## Crystals that contain oxygen: minimum direct gaps

We calculated the minimum direct gaps of 10 crystals that contain oxygen with HSE06. The calculations used VASP. The table gives the results. The structures come from an earlier relaxation with LDA. Unlike the other columns, the mean atomic mass needs no calculation. The formula gives it.

```
crystal    structure  mean atomic mass (u)  minimum direct gap (eV)
SnPbBi2O6         R3                    84                    3.351
HfTiO4            Pc                    48                    4.671
Cu2O           Pn-3m                    48                    2.221
TaAlO4         P-4m2                    45                    4.620
HfSi2O6         C222                    37                    6.965
Li2MoSnO6        R-3                    32                    4.076
YSc2AlO6          R3                    30                    6.558
Sc2AlGaO6      P-6m2                    28                    5.383
TiO2          P3_221                    27                    5.206
SiO2        P4_12_12                    20                    7.633
```

Crystals with a larger minimum direct gap tend to have a lower mean atomic mass. Compare HfSi2O6 with TiO2. The minimum direct gap of HfSi2O6 is larger, at 6.965 eV against 5.206 eV. But its mean atomic mass is higher, at 37 u against 27 u.

HfTiO4 and Li2MoSnO6 also break the trend. HfTiO4 has the larger minimum direct gap (4.671 eV vs. 4.076 eV), yet its mean atomic mass is higher than that of Li2MoSnO6 (48 u vs. 32 u). SiO2 has the largest minimum direct gap, 7.633 eV. Cu2O has the smallest minimum direct gap, 2.221 eV.